**Band gaps of crystals that contain tellurium, calculated values**

Using VASP at the PBE0 level, I obtained the band gaps of 8 crystals that contain tellurium, as listed below. All structures were first relaxed with r2SCAN, and I used them as they were. Unlike the other columns, the mean atomic mass comes from the formula and not from any calculation.

\begin{tabular}{lrr}
\hline
crystal & band gap (eV) & mean atomic mass (u) \\
\hline
HgTe (zinc blende) & 0.62 & 164.09 \\
Pb3Te2S (I4/mmm) & 1.34 & 151.48 \\
Hg6TeSeS4 (P3m1) & 0.77 & 128.20 \\
Cd3Hg3Te4S2 (Pm) & 0.92 & 126.13 \\
GaIn3Te4 (Cmcm) & 1.14 & 115.57 \\
Cu2HgSiTe4 (I-42m) & 1.48 & 108.27 \\
GaAgTe2 (I-42d) & 1.75 & 108.20 \\
Ca2TeSe (P-6m2) & 3.82 & 71.68 \\
\hline
\end{tabular}

I find the largest band gap for Ca2TeSe (3.82 eV) and the smallest for HgTe (0.62 eV). In most cases, the crystal with the larger band gap has the lower mean atomic mass. The tendency does not hold for Pb3Te2S and Cd3Hg3Te4S2: although the band gap of Pb3Te2S (1.34 eV) is larger than that of Cd3Hg3Te4S2 (0.92 eV), the mean atomic mass of Pb3Te2S (151.48 u) is higher than that of Cd3Hg3Te4S2 (126.13 u). I average the band gap separately: 0.95 eV for the 4 crystals that contain mercury, and 2.01 eV for the rest.